Using UPET 0.3.1 at the PET-OMat-S level, we have calculated the density and longitudinal speed of sound of 11 crystals that contain nickel. The results are collected in the table below.

| crystal | structure | density (g/cm³) | longitudinal speed of sound (km/s) |
|---|---|---|---|
| CoNi2PdPt | Pc | 12.27 | 5.0 |
| Co3Ni2Ru3 | Pmm2 | 10.54 | 5.9 |
| V2Ni5Pd5 | Pmmm | 9.85 | 5.4 |
| Ti6Co2NiW3 | Cmmm | 9.54 | 5.1 |
| Al2CoNi2Pt | P4mm | 9.50 | 5.0 |
| VNi2 | Immm | 8.16 | 6.1 |
| Ni4SiGe3 | Pmn2_1 | 7.52 | 5.3 |
| NiB | Cmcm | 7.19 | 7.4 |
| Co2NiRuSi8 | P2/m | 5.11 | 6.7 |
| Al5Ni2 | C2/m | 4.28 | 6.2 |
| Al5Ni2 | R-3m | 4.22 | 6.4 |

CoNi2PdPt shows the highest density of the set (12.27 g/cm³). At the other end lies Al5Ni2 (R-3m), with 4.22 g/cm³. A higher density is, for the most part, accompanied by a lower longitudinal speed of sound. Co3Ni2Ru3 and Al2CoNi2Pt run counter to this tendency. The density of Co3Ni2Ru3 (10.54 g/cm³) exceeds that of Al2CoNi2Pt (9.50 g/cm³), whereas the longitudinal speed of sound of Co3Ni2Ru3 (5.9 km/s) is higher than that of Al2CoNi2Pt (5.0 km/s). It should be borne in mind that such calculations cannot show whether every crystal considered here can be made, and some are purely hypothetical.